Calculated density of states near the Fermi level and net spin moment per atom of films with (001) faces

Below are the density of states near the Fermi level and net spin moment per atom of 9 films with (001) faces. They were calculated, not measured. The method was LDA, and the program was FLEUR. The calculations used structures relaxed earlier with PBEsol.

| crystal | crystal structure | film | DOS within 0.2 eV of the Fermi level (states/eV per atom) | net moment per atom (μB) |
|---|---|---|---|---|
| HoN(001) | rock salt | 4.8 Å | 7.49 | 1.995 |
| PrN(001) | rock salt | 5.0 Å | 5.19 | 0.947 |
| SmS(001) | rock salt | 5.7 Å | 4.92 | 2.970 |
| Co(001) | fcc | 3.5 Å | 1.50 | 1.747 |
| FeCo2(001) | I4/mmm | 21.3 Å | 1.32 | 1.825 |
| Co2Ni3(001) | Immm | 18.4 Å | 1.28 | 1.020 |
| Fe3NiPd(001) | – | 13 Å, Pd at the surface | 1.05 | 1.702 |
| Ga2Fe5B3(001) | – | 7 Å, Ga at the surface | 0.75 | 0.548 |
| MnAlGe(001) | P4/nmm | 17.5 Å | 0.69 | 0.608 |

- The net spin moment per atom and the density of states near the Fermi level tend to rise together. This holds for most, though not necessarily all, entries.
- An exception appears with FeCo2(001) and PrN(001). With 1.825 μB, FeCo2(001) has the larger net spin moment per atom, while PrN(001) has 0.947 μB. The density of states near the Fermi level of FeCo2(001), 1.32 states/eV per atom, is lower than the 5.19 states/eV per atom of PrN(001).
- The largest net spin moment per atom in the table belongs to SmS(001), with 2.970 μB. The smallest belongs to Ga2Fe5B3(001), with 0.548 μB.